For 7 crystals that contain niobium, the Young's modulus and band gap were calculated with PBE+D3(BJ)-ATM using the unnamed plane-wave code, and the table gives the results. The mean atomic mass column is derived from each formula rather than computed.

| crystal | mean atomic mass (u) | Young's modulus (GPa) | band gap (eV) |
|---|---|---|---|
| NbN (WC type) | 53.5 | 542.4 | 0.00 |
| NbAs (WC type) | 83.9 | 262.8 | 0.00 |
| NaNbO3 (cubic perovskite) | 32.8 | 267.0 | 1.68 |
| NbAs (I4_1md) | 83.9 | 232.2 | 0.00 |
| NaNbO3 (R3c) | 32.8 | 127.2 | 2.88 |
| NbP (I4_1md) | 61.9 | 278.5 | 0.00 |
| NaNbO3 (R-3) | 32.8 | 105.8 | 4.11 |

Crystals with a higher Young's modulus mostly have a smaller band gap. The tendency fails for NaNbO3 (cubic perovskite) and NbAs (I4_1md). Although NaNbO3 (cubic perovskite) has the higher Young's modulus, 267.0 GPa against 232.2 GPa, its band gap of 1.68 eV is larger than the 0.00 eV of NbAs (I4_1md).

Split by whether they contain oxygen, the crystals differ in mean Young's modulus: 166.7 GPa for those 3, 329.0 GPa for the others. NbN has the highest Young's modulus, 542.4 GPa, while NaNbO3 (R-3) has the lowest, 105.8 GPa. With almost equal Young's moduli of 262.8 GPa and 267.0 GPa, the crystals NbAs (WC type) and NaNbO3 (cubic perovskite) still differ in band gap, at 0.00 eV and 1.68 eV.